For 10 point defects in crystals that contain oxygen, maximum gap near the Fermi level, change in volume per atom and substitution energy were computed using PBE+D3(BJ) in VASP 6.6.1, and the results are collected below.

```
crystal  crystal structure                                                                defect  max. gap near the Fermi level (eV)  change in volume (%)  substitution energy (eV)
Na2O          antifluorite                                            Mg-doped, cell of 48 atoms                                1.88                  0.60                      -0.4
AgIO4                I-42m                                            Se-doped, cell of 24 atoms                                1.30                 -3.10                      -1.1
ZrSnO4               P-3m1                                             P-doped, cell of 24 atoms                                1.48                  7.08                       4.6
VAsO5               Pmn2_1                                            Mo-doped, cell of 28 atoms                                0.68                 -2.42                      -4.0
LiHO                P4/nmm     Mn-doped, −1% biaxial strain in the (001) plane, cell of 24 atoms                                1.94                  0.73                       4.2
SbOF                  Pnma                                             S-doped, cell of 24 atoms                                2.61                  3.60                       4.3
HfSnO4               P-3m1                                             P-doped, cell of 24 atoms                                1.46                  7.43                       4.7
CrO3                  Ama2                                             N-doped, cell of 32 atoms                                1.01                 -0.54                       4.2
Al3InO6                 R3                                            Sn-doped, cell of 40 atoms                                3.07                  4.08                       6.2
NiO2                 P-3m1  Co-doped, −0.5% biaxial strain in the (0001) plane, cell of 27 atoms                                0.38                 -0.49                      -0.5
```

At 6.2 eV, the substitution energy of Sn-doped Al3InO6 is the highest in the set, while Mo-doped VAsO5 sits at the bottom with -4.0 eV. The change in volume per atom mostly follows the substitution energy: the higher the one, the larger the other, with some exceptions. N-doped CrO3 and Mg-doped Na2O go against this: N-doped CrO3 has the higher substitution energy (4.2 eV against -0.4 eV), yet its change in volume per atom is smaller, -0.54 % against 0.60 %.

Energies below refer to neutral defects and to atoms exchanged with the pure elements.